The table below lists 9 films that contain silicon with their band gap and electron affinity, all calculated with LDA in VASP. Before these calculations, the structures were relaxed with a different method, r2SCAN.

```
crystal        crystal structure              film  band gap (eV)  electron affinity (eV)
Si3Sn(100)                  P2/m  17.1 Å, H-capped          0.282                   4.189
SiGe3(100)                  C2/m  19.5 Å, H-capped          0.528                   3.939
Si2Ge(100)                  Imm2   7.8 Å, H-capped          1.097                   3.625
SiGe2(101)              I4_1/amd   3.9 Å, H-capped          1.868                   3.170
MgSiN2(11-20)               R-3m             8.5 Å          2.446                   2.507
SiC(11-20)              wurtzite   9.2 Å, H-capped          2.696                   2.506
Y2Si2O7(010)              P2_1/c            16.2 Å          4.055                   2.689
ThSiO4(110)             I4_1/amd            10.1 Å          4.121                   3.187
SiO2(100)                 rutile             8.4 Å          4.710                   4.234
```

The band gap does not follow the electron affinity in any clear way across this table. For the electron affinity, the two extremes are SiO2(100), at 4.234 eV, and SiC(11-20), at 2.506 eV. SiGe2(101) and ThSiO4(110) have nearly the same electron affinity (3.170 eV and 3.187 eV), yet their values of band gap differ clearly: 1.868 eV against 4.121 eV.